Listed below are 9 crystals that contain manganese together with their net spin moment per atom and volume per atom. The values come from PBEsol calculations performed in VASP 6.6.1.

| crystal | structure | net moment per atom (μB) | volume per atom (Å³) |
|---|---|---|---|
| TiMn2O4 | spinel | 1.43 | 11.267 |
| MnAl2Ir | P4/mmm | 0.39 | 12.883 |
| MnFe2Sn | P4/mmm | 0.28 | 12.733 |
| Mn2GaCo4Si | P4/mmm | 1.13 | 10.945 |
| MnCo5NiPt | Immm | 1.45 | 11.244 |
| Mn2GaCo4Si | R-3m | 1.13 | 10.940 |
| Ba2MnMoO6 | P4/mmm | 0.31 | 12.687 |
| MgMnTe2 | Cm | 0.00 | 31.382 |
| ZrMnF6 | Fm-3m | 0.62 | 17.302 |

Crystals with a larger net spin moment per atom tend to have a smaller volume per atom, although the trend is not without exceptions. MnCo5NiPt and Mn2GaCo4Si (R-3m) run counter to this tendency. MnCo5NiPt has the larger net spin moment per atom of the two, 1.45 μB against 1.13 μB, but a larger volume per atom, 11.244 Å³ against 10.940 Å³.

It should be kept in mind that these calculations do not establish whether each crystal can be made. Some of the crystals exist only on paper.